For 6 crystals that contain germanium, the mean nearest-neighbour distance, density of states near the Fermi level and density listed in the table are results of calculations carried out with GPAW 26.7.0 at the PBE level.

| crystal | mean nearest-neighbour distance (Å) | DOS within 0.2 eV of the Fermi level (states/eV per atom) | density (g/cm³) |
|---|---|---|---|
| Ti3Co3Si2Ge (P-6) | 2.423 | 0.788 | 6.3 |
| CdGeBiN (P3m1) | 2.211 | 0.162 | 7.0 |
| TiTaSi2Ge2 (C2) | 2.598 | 0.301 | 7.8 |
| ZrTaSi2Ge2 (C2) | 2.647 | 0.276 | 8.0 |
| WMoSi2Ge2 (Cm) | 2.643 | 0.157 | 9.2 |
| HfTaSi2Ge2 (C2) | 2.642 | 0.286 | 9.5 |

The data suggest that the density is generally higher in crystals whose mean nearest-neighbour distance is larger. A counterexample is provided by ZrTaSi2Ge2, whose mean nearest-neighbour distance is larger than that of HfTaSi2Ge2 (2.647 Å against 2.642 Å) while its density is lower (8.0 g/cm³ against 9.5 g/cm³). Replacing one element by the next heavier member of its group, as in TiTaSi2Ge2 2.598 Å, ZrTaSi2Ge2 2.647 Å, HfTaSi2Ge2 2.642 Å, does not shift the mean nearest-neighbour distance consistently in one direction.